# Minimum direct gap and ionisation energy of films with (110) faces

The minimum direct gap and ionisation energy of 14 films with (110) faces were calculated with r2SCAN in VASP, and the results are collected in the following table. Before these calculations, the structures were relaxed with PBE, a different method.

```
crystal        crystal structure                     film  minimum direct gap (eV)  ionisation energy (eV)
SrCa2F6(110)                   –   10 Å, F at the surface                      7.3                   8.290
KBH4(110)                  F-43m                   11.9 Å                      6.0                   6.752
AlP(110)             zinc blende                    7.8 Å                      2.1                   6.053
ZnSe(110)            zinc blende                   16.2 Å                      2.0                   5.998
GaN(110)             zinc blende                   11.2 Å                      1.8                   5.977
Rb2BrCl(110)              P4/mmm                    5.8 Å                      4.7                   5.708
AlAs(110)            zinc blende                   10.1 Å                      1.6                   5.620
InP(110)             zinc blende                    8.4 Å                      1.5                   5.478
Mg3Zn2O5(110)             I4/mmm                    4.3 Å                      3.0                   5.307
Sn(110)                  diamond          4.7 Å, H-capped                      1.7                   5.106
PbTe(110)              rock salt                    9.3 Å                      1.3                   4.983
MgO(110)                       –  10 Å, Mg at the surface                      2.6                   4.851
Si(110)                  diamond         13.6 Å, H-capped                      1.2                   4.823
NaAgO(110)          half-Heusler                    6.0 Å                      0.6                   3.930
```

As a rule, though not without exceptions, a larger minimum direct gap goes together with a higher ionisation energy in this table. MgO(110) and AlAs(110) go against this tendency. MgO(110) has the larger minimum direct gap (2.6 eV against 1.6 eV), yet its ionisation energy is lower: 4.851 eV against 5.620 eV. Of all the crystals in the table, SrCa2F6(110) has the highest ionisation energy, 8.290 eV, and NaAgO(110) the lowest, 3.930 eV. For the 3 crystals that contain oxygen, the ionisation energy averages 4.696 eV, whereas the remaining crystals have a mean of 5.890 eV.